This table gives the mean nearest-neighbour distance and maximum zone-centre phonon frequency without LO shift of 12 crystals of four elements. The figures were calculated, using SevenNet-l3i5 within SevenNet.

| crystal | mean nearest-neighbour distance (Å) | max. phonon at Γ, no LO shift (cm⁻¹) |
|---|---|---|
| Nb5MoC3N3 (P3m1) | 2.2046 | 774.41 |
| HfTiSn2O6 (Pmm2) | 2.0106 | 771.83 |
| SrLa2TiO6 (R32) | 2.1019 | 709.44 |
| Ti3CrC2N2 (Cmmm) | 2.1033 | 670.34 |
| AlGaInN3 (I4mm) | 2.0276 | 664.35 |
| Y2Sc5GaN8 (P4/mmm) | 2.2255 | 634.71 |
| Sr2NbSnO6 (C2/m) | 2.1633 | 499.35 |
| YScIn2N4 (I4/mmm) | 2.3158 | 468.34 |
| TiTaNbSi6 (P2) | 2.5644 | 396.26 |
| MnCoNiPt (Pmmm) | 2.5926 | 249.04 |
| KNaCo4Se4 (C2/m) | 2.5258 | 232.36 |
| HgSnPb4Se6 (P-3m1) | 3.0304 | 156.43 |

For the mean nearest-neighbour distance, the extremes are HgSnPb4Se6 (3.0304 Å) and HfTiSn2O6 (2.0106 Å), the former being the largest and the latter the smallest. As a general trend, a crystal with a larger mean nearest-neighbour distance tends to have a lower maximum zone-centre phonon frequency without LO shift. The trend does not hold for Nb5MoC3N3 and AlGaInN3. Although the mean nearest-neighbour distance of Nb5MoC3N3 is larger (2.2046 Å against 2.0276 Å), its maximum zone-centre phonon frequency without LO shift of 774.41 cm⁻¹ is higher than the 664.35 cm⁻¹ of AlGaInN3.